Table of band gaps for crystals that contain magnesium

We calculate the band gaps of 14 crystals that contain magnesium. We use LDA and run the calculations in GPAW. The table below shows the results. The geometries are those relaxed with r2SCAN, not with the method used for the values. No calculation gives the mean atomic mass. We take it from the formula.

```
crystal              band gap (eV)  mean atomic mass (u)
Mg3HgF8 (P2/m)                2.79                  35.5
Mg3ZnCd4O8 (P1)               0.71                  44.7
MgCdSeS (Pmm2)                1.40                  61.9
Ca2MgTe3 (Cc)                 2.57                  81.2
Mg2TiSiO6 (Cm)                3.44                  22.1
MgCdO2 (R3m)                  0.69                  42.2
Mg4PbBi2P2 (P4/mmm)           0.00                  87.1
Mg2ZnO3 (P-3m1)               3.08                  27.0
Li3MgTl4 (P-4m2)              0.00                 107.8
Mg2ZnHgTeS3 (Cm)              1.14                  67.3
MgZnCd2S4 (P3m1)              1.27                  55.3
MgCdS2 (P-4m2)                1.82                  50.2
MgPb3S4 (Pm-3m)               0.00                  96.8
Y2Mg3Cd5 (Amm2)               0.00                  81.3
```

As a rule, a higher mean atomic mass comes with a smaller band gap. The rule is a tendency, not a law. MgCdO2 has a mean atomic mass of 42.2 u and a band gap of 0.69 eV. Ca2MgTe3 has a higher mean atomic mass, 81.2 u. Its band gap, 2.57 eV, is nonetheless larger. This pair goes against the trend. A similar mean atomic mass does not mean a similar band gap. Ca2MgTe3 has 81.2 u and Y2Mg3Cd5 has 81.3 u, but the band gap is 2.57 eV for Ca2MgTe3 and 0.00 eV for Y2Mg3Cd5.

Measured band gaps are usually larger than those calculated with LDA.